**Effective hole mass and minimum direct gap of crystals of space group Amm2**

We have now calculated the effective hole mass and minimum direct gap for 10 crystals of space group Amm2, using GLLB-SC in GPAW, and the results are collected in the table. The crystal structures were relaxed beforehand with r2SCAN.

| crystal | hole mass (mₑ) | minimum direct gap (eV) |
|---|---|---|
| GaIn3P4 | 0.2 | 1.299 |
| PbZrO3 | 0.7 | 5.033 |
| SnPbO3 | 1.1 | 4.130 |
| ZnCd3Te2Se2 | 0.2 | 1.071 |
| KScHf2O6 | 2.1 | 6.816 |
| KYSn2O6 | 1.8 | 4.246 |
| PbTiO3 | 0.6 | 3.757 |
| Hf2SnPbO6 | 0.7 | 4.223 |
| Li5PS4Cl2 | 1.6 | 4.819 |
| RbScHf2O6 | 2.2 | 6.848 |

As a rough rule here, the larger the effective hole mass, the larger the minimum direct gap. Compare KYSn2O6 with PbZrO3. The effective hole mass is larger for KYSn2O6 (1.8 mₑ against 0.7 mₑ), but the minimum direct gap of KYSn2O6 is smaller (4.246 eV against 5.033 eV). Averaged over the 7 crystals that contain oxygen, the minimum direct gap is 5.008 eV. The other crystals average 2.396 eV.